For 9 elemental crystals, the table gives the shear modulus, mean nearest-neighbour distance and Fermi velocity as we calculate them with rev-vdW-DF2, using CP2K.

| crystal | structure | shear modulus (GPa) | mean nearest-neighbour distance (Å) | mean Fermi velocity (×10⁵ m/s) |
|---|---|---|---|---|
| Li | bcc | 5 | 3.0031 | 8.67 |
| Sr | hcp | 7 | 4.2587 | 3.11 |
| Ti | fcc | 35 | 2.8876 | 3.54 |
| Hf | fcc | 48 | 3.1542 | 4.57 |
| Pd | fcc | 49 | 2.7774 | 2.88 |
| Ti | P6/mmm | 59 | 2.6878 | 2.29 |
| Mn | fcc | 126 | 2.4726 | 4.12 |
| Tc | fcc | 144 | 2.7290 | 6.93 |
| Re | fcc | 191 | 2.7550 | 7.35 |

- Sorting the rows by mean nearest-neighbour distance shows that the shear modulus mostly drops along the way, so a larger mean nearest-neighbour distance tends to mean a lower shear modulus.
- Re and Ti (P6/mmm) go against this tendency: Re has the larger mean nearest-neighbour distance (2.7550 Å against 2.6878 Å), yet its shear modulus is higher, 191 GPa against 59 GPa.
- Li gives the lowest shear modulus we find in this table, 5 GPa, while Re gives the highest shear modulus, 191 GPa.
- Pd and Tc have nearly the same mean nearest-neighbour distance (2.7774 Å and 2.7290 Å), but clearly different values of shear modulus: 49 GPa and 144 GPa.